The table lists the outward shift of the neighbours and maximum shift of a host atom of 6 point defects in crystals that contain antimony, calculated with PBEsol+D3(BJ) in SIESTA.

```
crystal      crystal structure                                                       defect  mean outward shift of neighbours (Å)  max. shift of a host atom (Å)
BiSbTe3                   R-3m                          Bi-on-Sb antisite, cell of 30 atoms                                   0.1                          0.068
KMgSb                   P4/nmm                                 Mg vacancy, cell of 23 atoms                                   0.0                          0.098
Ga6Sb2As3P                  Cm            Ga-on-As antisite (site 3 of 3), cell of 24 atoms                                   0.0                          0.168
Sb4Te5Se                     –  Sb vacancy (next to 1 Se and 5 Te), sheet, cell of 19 atoms                                  -0.1                          1.137
BiSb3Te3Se3                  –  Se vacancy (next to 2 Bi and 4 Sb), sheet, cell of 19 atoms                                  -0.2                          0.225
Al3In3Sb4P2               P3m1                    P vacancy (site 2 of 2), cell of 35 atoms                                  -0.4                          0.770
```

Where the outward shift of the neighbours was larger, the maximum shift of a host atom was usually smaller. The Sb vacancy in Sb4Te5Se and the Se vacancy in BiSb3Te3Se3 went against this tendency. The Sb vacancy in Sb4Te5Se had the larger outward shift of the neighbours (-0.1 Å against -0.2 Å), yet its maximum shift of a host atom (1.137 Å) was larger than that of the Se vacancy in BiSb3Te3Se3 (0.225 Å). Of all entries, the Sb vacancy in Sb4Te5Se gave the largest maximum shift of a host atom (1.137 Å) and the Bi-on-Sb antisite in BiSbTe3 the smallest (0.068 Å).